For 11 crystals of three elements, density, effective electron mass, maximum zone-centre phonon frequency without LO shift and volume per atom as calculated with PBE using the unnamed code.

| crystal | density (g/cm³) | electron mass (mₑ) | max. phonon at Γ, no LO shift (cm⁻¹) | volume per atom (Å³) |
|---|---|---|---|---|
| Zn2CdTe3 (P3m1) | 5.47 | 0.066 | 176.3 | 31.672 |
| Tl3AsSe3 (R3m) | 6.98 | 0.369 | 230.7 | 31.455 |
| Mg6TeSe5 (P3m1) | 3.29 | 0.193 | 316.2 | 28.093 |
| AlAgSe2 (I-42d) | 4.81 | 0.126 | 342.5 | 25.264 |
| MgZn2Se3 (Pmm2) | 4.40 | 0.125 | 295.8 | 24.662 |
| Ga4AsP3 (Amm2) | 4.30 | 0.088 | 343.4 | 21.541 |
| Ti2N2O (Cmc2_1) | 2.79 | 0.941 | 847.6 | 16.662 |
| Na3VO4 (I-42m) | 2.49 | 2.341 | 802.8 | 15.329 |
| Zr3GeO8 (P2/m) | 5.35 | 0.587 | 750.4 | 12.262 |
| CsS2O6 (R-3m) | 4.69 | 0.261 | 732.3 | 11.530 |
| Mg4Sb2O9 (P-3c1) | 4.80 | 0.336 | 686.9 | 11.180 |

On the whole, the larger the volume per atom, the lower the maximum zone-centre phonon frequency without LO shift. Against the trend, Ti2N2O has a larger volume per atom than Mg4Sb2O9, 16.662 Å³ against 11.180 Å³, while its maximum zone-centre phonon frequency without LO shift of 847.6 cm⁻¹ is higher than the 686.9 cm⁻¹ of Mg4Sb2O9. The same holds for Na3VO4 against CsS2O6, where the volume per atom is larger for Na3VO4 (15.329 Å³ against 11.530 Å³) while the maximum zone-centre phonon frequency without LO shift is higher (802.8 cm⁻¹ against 732.3 cm⁻¹). Crystals that contain oxygen (5 of them) average 764.0 cm⁻¹ in maximum zone-centre phonon frequency without LO shift, against 284.1 cm⁻¹ for the others. Of all entries, Ti2N2O has the highest maximum zone-centre phonon frequency without LO shift and Zn2CdTe3 the lowest maximum zone-centre phonon frequency without LO shift, with 847.6 cm⁻¹ and 176.3 cm⁻¹.